Here are net spin moment per atom and formation energy for 11 crystals of three elements. None of these are measured. They were calculated with PBE in VASP 6.6.1. The mean atomic mass is not a calculated result. It follows from the formula.

| crystal | structure | net moment per atom (μB) | formation energy (eV/atom) | mean atomic mass (u) |
|---|---|---|---|---|
| Ce2TeS2 | P-3m1 | 0.4 | −1.82 | 94 |
| AlCoAg2 | Heusler | 0.3 | 0.17 | 75 |
| MnCu7As4 | Amm2 | 0.3 | −0.01 | 67 |
| HfMnZn | Ama2 | 0.2 | −0.15 | 100 |
| Ti13Al9Co8 | R3m | 0.1 | −0.52 | 45 |
| LuCoSn | Pnma | 0.0 | −0.47 | 118 |
| Zr5Co4Ni | P4/mmm | 0.0 | −0.32 | 75 |
| Lu2CoSn4 | Cmcm | 0.0 | −0.43 | 126 |
| Sc3Ni5B2 | P4/mbm | 0.0 | −0.51 | 45 |
| Co6Sn5B2 | P-62m | 0.0 | −0.15 | 75 |
| YAl8Ni4 | I4/mmm | 0.0 | −0.60 | 42 |

AlCoAg2 has the highest formation energy, at 0.17 eV/atom. Ce2TeS2 has the lowest, at −1.82 eV/atom. Knowing the mean atomic mass of a crystal here does not help to guess its formation energy.